Numerical results for crystals of space group P4mm that contain phosphorus: lattice parameter a and density

Listed below are 15 crystals of space group P4mm that contain phosphorus with their lattice parameter a and density, calculated in UPET at the PET-OMAD-S level. The mean atomic mass requires no calculation. It is fixed by the formula.

```
crystal    a (Å)  mean atomic mass (u)  density (g/cm³)
Ga3AsP2     3.64                 57.67            5.417
Zn2PbAsP    4.03                 88.77            6.436
Ca2LaPC     4.60                 52.41            3.552
GaIn2AsP2   3.83                 72.71            5.843
Hf2Si2PI    3.54                 95.17            8.084
CsTi2PC     4.04                 54.33            3.794
BaSn2AsP    5.06                 96.13            4.795
AlIn4Sb4P   3.90                100.43            6.498
YMg2PC      4.17                 36.10            3.371
GaInSbP     3.65                 84.32            5.918
BaCu2AsP    4.09                 74.06            5.301
BaHg2AsP    4.52                128.88            7.272
Hf2Si2PCl   3.53                 79.93            8.035
Hf2Si2PBr   3.56                 87.34            8.438
SrMg2AsP    4.41                 48.43            3.021
```

- As a tendency, the crystals with the larger lattice parameters a have the lower densities.
- Compared with Ga3AsP2, BaHg2AsP has a larger lattice parameter a (4.52 Å against 3.64 Å) but a density that is higher (7.272 g/cm³ against 5.417 g/cm³). This pair runs against the tendency.
- The comparison of BaSn2AsP with YMg2PC gives a further exception. Although the lattice parameter a of BaSn2AsP is larger (5.06 Å against 4.17 Å), its density is higher than that of YMg2PC (4.795 g/cm³ against 3.371 g/cm³).